Computed mean nearest-neighbour distance and band gap for crystals that contain oxygen

Listed below are the mean nearest-neighbour distance and band gap of 10 crystals that contain oxygen. All values were calculated with PBE in VASP.

```
crystal    structure  mean nearest-neighbour distance (Å)  band gap (eV)
La2MgCrO6        R-3                                 2.04          0.000
CuIrO3          R-3c                                 1.92          0.000
Bi2Te2O       P4/nmm                                 2.75          0.478
NaLaTi2O6       Cmmm                                 2.09          1.603
MgAlInO4        Imma                                 1.99          2.562
ZrHfSn2O8       P222                                 2.04          2.787
NbAlO4        I4_1/a                                 1.83          2.927
ScZnAlO4         R3m                                 1.95          3.137
Zr3Hf2O10       R-3m                                 2.20          3.398
BaSrHf2O6       Pmm2                                 2.25          3.627
```

For these crystals, band gap and mean nearest-neighbour distance are not clearly related. The 3 crystals that contain hafnium have a mean band gap of 3.271 eV, the others one of 1.530 eV. PBE usually gives band gaps smaller than those measured. These calculations do not show whether all of these crystals can be made, and some exist only on paper.